The mean nearest-neighbour distance and density of 6 crystals of space group P4_2/mmc in this table come from rev-vdW-DF2 calculations in CP2K. Unlike the other columns, mean atomic mass needs no calculation beyond the formula.

```
crystal     mean nearest-neighbour distance (Å)  mean atomic mass (u)  density (g/cm³)
ZrH                                        2.04                    46            5.865
MoH                                        1.84                    48            8.451
SnH                                        2.31                    60            5.484
TiH                                        1.86                    24            4.106
CsRbNaScF6                                 2.28                    40            3.939
PtS                                        2.33                   114           10.009
```

PtS has the highest density in the table, 10.009 g/cm³, and CsRbNaScF6 the lowest, 3.939 g/cm³. A higher density is mostly found in crystals whose mean atomic mass is higher. The trend fails for SnH against ZrH. Mean atomic mass: 60 u and 46 u. Density: 5.484 g/cm³ and 5.865 g/cm³. So SnH has the higher mean atomic mass, yet its density is lower. Density is mean atomic mass over volume per atom. For SnH the mass is larger, but the volume, 18.1 Å³ against 13.1 Å³ for ZrH, is larger still. So SnH is less dense.